Table of minimum direct gaps for crystals that contain nitrogen

For 8 crystals that contain nitrogen, the minimum direct gaps were calculated with GLLB-SC, using GPAW 26.7.0. The table collects the results. The geometries are those obtained by relaxing each crystal with PBE. The mean atomic mass in the table follows from the formula alone and needs no calculation.

| crystal | structure | minimum direct gap (eV) | mean atomic mass (u) |
|---|---|---|---|
| AlNO4 | I-4 | 9.9 | 17.50 |
| Ge2SiN4 | P2_1/m | 4.4 | 32.77 |
| YSc2Al2GaN6 | C2 | 3.5 | 32.21 |
| Y2Al3BN6 | P3m1 | 3.4 | 29.47 |
| Hf5SnN8 | R-3m | 3.2 | 80.23 |
| Hf3Si3N8 | Imm2 | 3.1 | 52.27 |
| Hf5GeN8 | Pm | 2.6 | 76.94 |
| AlGaIn2N4 | Fmm2 | 1.6 | 47.80 |

As a rule, though not without exceptions, a higher mean atomic mass goes with a smaller minimum direct gap in this table. Hf5SnN8 and AlGaIn2N4 go against the tendency. With 80.23 u against 47.80 u, the mean atomic mass of Hf5SnN8 is higher, while its minimum direct gap, 3.2 eV, is larger than that of AlGaIn2N4, 1.6 eV. AlNO4 has the largest minimum direct gap in the table, 9.9 eV, and AlGaIn2N4 has the smallest, at 1.6 eV.